**Computed band gap, ionisation energy and electron affinity for films that contain zinc**

Here we report calculated band gap, ionisation energy and electron affinity for 9 films that contain zinc. All values come from PBE0@PBE calculations run in GPAW. All structures were taken from an earlier relaxation with PBE.

| crystal | crystal structure | film | band gap (eV) | ionisation energy (eV) | electron affinity (eV) |
|---|---|---|---|---|---|
| LiZnP(110) | half-Heusler | 10.2 Å | 2.637 | 5.039 | 2.40 |
| MgZnTe2(11-20) | P3m1 | 6.7 Å | 3.741 | 6.491 | 2.75 |
| ZnCd2Te2S(010) | Cm | 4.4 Å | 3.663 | 6.545 | 2.88 |
| Li2ZnCdP2(11-20) | R3m | 6.3 Å | 2.202 | 5.159 | 2.96 |
| ZnTe(110) | zinc blende | 6.6 Å | 3.155 | 6.173 | 3.02 |
| Zn2TeSe(11-20) | R3m | 6.3 Å | 3.281 | 6.422 | 3.14 |
| ZnCd2SeS2(11-20) | P3m1 | 8.3 Å | 3.248 | 6.915 | 3.67 |
| Zn3SO2(110) | Cmc2_1 | 10.4 Å | 3.795 | 7.943 | 4.15 |
| ZnO(110) | zinc blende | 9.8 Å | 3.434 | 7.887 | 4.45 |

At the top end of the electron affinity values sits ZnO(110) with 4.45 eV. At the bottom end is LiZnP(110) with 2.40 eV. As a rule, though not a strict one, the electron affinity increases along with the ionisation energy. Compare MgZnTe2(11-20) and Li2ZnCdP2(11-20). MgZnTe2(11-20) has the higher ionisation energy, 6.491 eV against 5.159 eV, yet the electron affinity of MgZnTe2(11-20), at 2.75 eV, is smaller than the 2.96 eV of Li2ZnCdP2(11-20). A second exception is ZnCd2Te2S(010), which has a higher ionisation energy than ZnTe(110) (6.545 eV against 6.173 eV), yet its electron affinity is smaller than that of ZnTe(110) (2.88 eV against 3.02 eV). The 4 crystals that contain tellurium have a mean electron affinity of 2.95 eV, compared with 3.53 eV for the rest.